The table lists the minimum optical phonon frequency, density of states near the Fermi level, maximum zone-centre phonon frequency without LO shift and volume per atom of 14 crystals that contain magnesium, calculated with LDA in VASP.

```
crystal                min. optical phonon at Γ (cm⁻¹)  DOS within 0.2 eV of the Fermi level (states/eV per atom)  max. phonon at Γ, no LO shift (cm⁻¹)  volume per atom (Å³)
Mg2CuO3 (P-3m1)                                 -45.72                                                       0.65                                 590.6                  9.02
MgSb2 (I4/mcm)                                  -41.10                                                       0.44                                 270.3                 24.15
Na2MgHg (P6_3/mmc)                               32.63                                                       0.48                                 211.1                 24.65
MgCdTe2 (P4/mmm)                                 32.91                                                       0.27                                 165.3                 25.83
Na2MgZn (P6_3/mmc)                               56.21                                                       0.49                                 212.4                 23.56
Mg3Sn (P6_3/mmc)                                 81.68                                                       0.46                                 257.8                 21.32
MgAg2 (Immm)                                    112.97                                                       0.29                                 237.7                 16.59
MgW (Cmmm)                                      114.87                                                       0.55                                 295.7                 16.28
MgAl2 (CdI2 type)                               129.52                                                       0.36                                 284.1                 17.72
Li2MgTl (Heusler)                               138.08                                                       0.30                                 332.8                 17.65
MgAgSb (half-Heusler)                           143.15                                                       0.16                                 185.2                 21.95
Li2MgIn (Heusler)                               150.47                                                       0.29                                 346.7                 17.41
Mg2Sb (antifluorite)                            172.20                                                       0.65                                 189.9                 26.08
Li3Mg (Fm-3m)                                   229.96                                                       0.53                                 349.0                 18.89
```

- Values of the minimum optical phonon frequency lie between -45.72 cm⁻¹, for Mg2CuO3, and 229.96 cm⁻¹, for Li3Mg.
- In this table, the minimum optical phonon frequency and the maximum zone-centre phonon frequency without LO shift vary largely independently of each other.
- Separating the 3 crystals that contain lithium from the rest gives a mean minimum optical phonon frequency of 172.84 cm⁻¹ for this group and 71.76 cm⁻¹ for the remainder.

Where the table lists a negative phonon frequency, the frequency is imaginary, and the structure is unstable in the form considered.